## The maximum shift of a host atom and defect formation energy of point defects in crystals that contain nitrogen

This table contains the maximum shift of a host atom and defect formation energy of 8 point defects in crystals that contain nitrogen. All values were obtained from calculations with MACE-MPA-0 in MACE.

| crystal | crystal structure | defect | max. shift of a host atom (Å) | defect formation energy (eV) |
|---|---|---|---|---|
| TaNbCN | R3m | O interstitial, cell of 29 atoms | 0.348 | −0.1 |
| Ti2AlN3 | C2/m | N vacancy (site 3 of 4), cell of 35 atoms | 0.091 | 2.8 |
| Y2ScGaN4 | R3m | O interstitial, cell of 33 atoms | 0.732 | −0.2 |
| Ti2N | P4_2/mnm | O interstitial, cell of 25 atoms | 0.064 | −3.4 |
| In3AsPN | P3m1 | P-on-N antisite, cell of 24 atoms | 0.247 | −1.4 |
| WMoN2 | Pmm2 | N vacancy (next to 2 Mo and 4 W), cell of 31 atoms | 0.040 | 1.4 |
| AlGaPN | R3m | Al vacancy, cell of 27 atoms | 0.708 | 3.3 |
| Zr4HfN5 | I4/m | N interstitial, cell of 31 atoms | 0.277 | 3.3 |

There is no evident relation in this table between the maximum shift of a host atom of a crystal and its defect formation energy. Energies are reported for neutral defects, the atoms being exchanged with the pure elements.